## Calculated elastic constant C11, Young's modulus and volume per atom for crystals of two elements

For 12 crystals of two elements, the elastic constant C11, Young's modulus and volume per atom were obtained from PW91 calculations carried out in SIESTA 5.4.2, and the results are compiled below.

```
crystal             C11 (GPa)  Young's modulus (GPa)  volume per atom (Å³)
MgTe (zinc blende)       46.3                  34.73                  34.9
LaH2 (fluorite)          88.2                  86.40                  15.1
SiSn (P3m1)             111.6                  91.67                  28.3
CdSe (rock salt)        117.6                  77.79                  23.6
TiAu (CsCl type)        137.2                  65.91                  17.5
YGa2 (P6/mmm)           169.7                 126.12                  21.2
Cu3Pd (Cu3Au type)      193.2                 134.32                  12.7
AgPt3 (Cu3Au type)      245.3                 156.58                  16.0
OsSi (P2_13)            247.7                 215.19                  13.9
TaCo3 (Cu3Au type)      374.3                 343.14                  12.0
Mo3Si (Pm-3n)           465.4                 323.90                  14.9
WN (WC type)            640.5                 425.21                  10.4
```

With 34.9 Å³, the volume per atom of MgTe is the largest in the set. The smallest volume per atom, 10.4 Å³, is calculated for WN. As a general tendency, crystals whose volume per atom is larger have a lower Young's modulus. One counterexample is found in SiSn, whose volume per atom is larger than that of TiAu (28.3 Å³ against 17.5 Å³) while its Young's modulus is higher (91.67 GPa against 65.91 GPa). A similar exception is presented by YGa2 and LaH2. For YGa2, a larger volume per atom was calculated (21.2 Å³, compared with 15.1 Å³ for LaH2), but the Young's modulus obtained for YGa2 (126.12 GPa) is higher than that of LaH2, which amounts to 86.40 GPa. LaH2 and Mo3Si have nearly the same volume per atom (15.1 Å³ and 14.9 Å³) but clearly different Young's moduli (86.40 GPa and 323.90 GPa).